Selected crystals that contain nickel: calculated Fermi velocity and density of states near the Fermi level

The 10 crystals that contain nickel below are listed with their Fermi velocity and density of states near the Fermi level, computed by LDA+SOC in Elk. The atomic positions and cell shapes come from an earlier relaxation with PBEsol. The mean atomic mass is not a calculated result. It follows from the chemical formula.

```
crystal  structure  mean Fermi velocity (×10⁵ m/s)  DOS within 0.2 eV of the Fermi level (states/eV per atom)  mean atomic mass (u)
AlNi     CsCl type                             7.1                                                        0.4                  42.8
NiSi2     fluorite                             6.8                                                        0.3                  38.3
ZnNi     CsCl type                             4.6                                                        0.6                  62.0
ZrNi     CsCl type                             4.4                                                        1.1                  75.0
BeNi     CsCl type                             4.3                                                        0.5                  33.9
TaGaNi2    Heusler                             3.6                                                        0.6                  92.0
HfGaNi2    Heusler                             3.5                                                        0.7                  91.4
TiNi     CsCl type                             3.4                                                        1.4                  53.3
TiGaNi2    Heusler                             2.8                                                        0.8                  58.7
MnNi     CsCl type                             2.8                                                        0.9                  56.8
```

Crystals with a higher Fermi velocity tend to have a lower density of states near the Fermi level. An exception is ZrNi: its Fermi velocity is higher than that of HfGaNi2 (4.4 ×10⁵ m/s against 3.5 ×10⁵ m/s), yet its density of states near the Fermi level is higher (1.1 states/eV per atom against 0.7 states/eV per atom). Within the table, the 3 crystals that contain gallium show a mean Fermi velocity of 3.3 ×10⁵ m/s, compared with 4.8 ×10⁵ m/s for those that do not.